Listed in the table are the lattice parameter c, density of states near the Fermi level and lattice parameter b of 9 crystals of space group Fmmm that contain silicon, computed with r2SCAN+SOC using the unnamed code.

| crystal | c (Å) | DOS within 0.2 eV of the Fermi level (states/eV per atom) | b (Å) |
|---|---|---|---|
| HfTaSi | 9.0743 | 0.545 | 8.79 |
| TaNbSi | 8.7470 | 0.515 | 8.73 |
| TaMoSi | 8.6014 | 0.752 | 8.47 |
| HfMoSi | 8.9716 | 0.656 | 8.44 |
| ZrMoSi | 9.0762 | 0.669 | 8.40 |
| TiMoSi | 8.5948 | 0.784 | 8.30 |
| NbW2Si6 | 13.7105 | 0.257 | 7.92 |
| TaW2Si6 | 13.7035 | 0.246 | 7.90 |
| VW2Si6 | 13.5005 | 0.296 | 7.79 |

As a rule, though not without exceptions, the crystals whose lattice parameter c is larger have a lower density of states near the Fermi level. Look at ZrMoSi and TaNbSi to see that the rule is not strict: ZrMoSi has a larger lattice parameter c (9.0762 Å against 8.7470 Å), but a higher density of states near the Fermi level (0.669 states/eV per atom against 0.515 states/eV per atom).

It helps to split the table in two. Of the crystals, 3 contain tungsten, and their mean density of states near the Fermi level is 0.266 states/eV per atom, whereas the other crystals have a mean of 0.653 states/eV per atom. For TiMoSi 0.784 states/eV per atom, ZrMoSi 0.669 states/eV per atom, HfMoSi 0.656 states/eV per atom, where one element is replaced by the next one down the same group, the density of states near the Fermi level goes down at each step. At one end of the range is TiMoSi, whose density of states near the Fermi level is highest in the table at 0.784 states/eV per atom, and at the other end is TaW2Si6, whose density of states near the Fermi level is lowest, at 0.246 states/eV per atom.